### Calculated maximum shift of a host atom, outward shift of the neighbours and defect formation energy of point defects in crystals that contain silicon

The following table summarizes the maximum shift of a host atom, outward shift of the neighbours and defect formation energy calculated for 7 point defects in crystals that contain silicon, where every calculation used PBEsol in Quantum ESPRESSO.

| crystal | crystal structure | defect | max. shift of a host atom (Å) | mean outward shift of neighbours (Å) | defect formation energy (eV) |
|---|---|---|---|---|---|
| Si2CO6 | C2 | C vacancy, cell of 35 atoms | 0.354 | 0.0 | 10.007 |
| BaPtSi3 | I4mm | Pt vacancy, cell of 24 atoms | 0.368 | 0.1 | 3.422 |
| W3Si4Ge2 | Fmm2 | W vacancy (next to 2 Ge and 8 Si), cell of 26 atoms | 0.107 | 0.0 | 2.988 |
| TaWMo2Si8 | Pmmm | Ta-on-Si antisite (next to 4 Mo, 5 Si and 1 Ta), cell of 24 atoms | 0.045 | 0.0 | 2.558 |
| Mo3Si | Pm-3n | Mo vacancy, cell of 31 atoms | 0.142 | 0.0 | 2.479 |
| Ti5V3Si8 | Cmmm | Si vacancy (next to 4 Si, 6 Ti and 2 V), cell of 31 atoms | 0.105 | 0.0 | 2.219 |
| CaSi2 | R-3m | Ca vacancy, cell of 47 atoms | 0.090 | 0.0 | 1.378 |

A larger maximum shift of a host atom is mostly found in crystals whose defect formation energy is also higher. This trend does not hold for every pair, however. Of the Ta-on-Si antisite in TaWMo2Si8 and the Si vacancy in Ti5V3Si8, the Ta-on-Si antisite in TaWMo2Si8 has the higher defect formation energy (2.558 eV against 2.219 eV), yet its maximum shift of a host atom (0.045 Å) is smaller than that of the Si vacancy in Ti5V3Si8 (0.105 Å). Of all entries, the Pt vacancy in BaPtSi3 shows the largest maximum shift of a host atom, 0.368 Å, and the Ta-on-Si antisite in TaWMo2Si8 the smallest, 0.045 Å.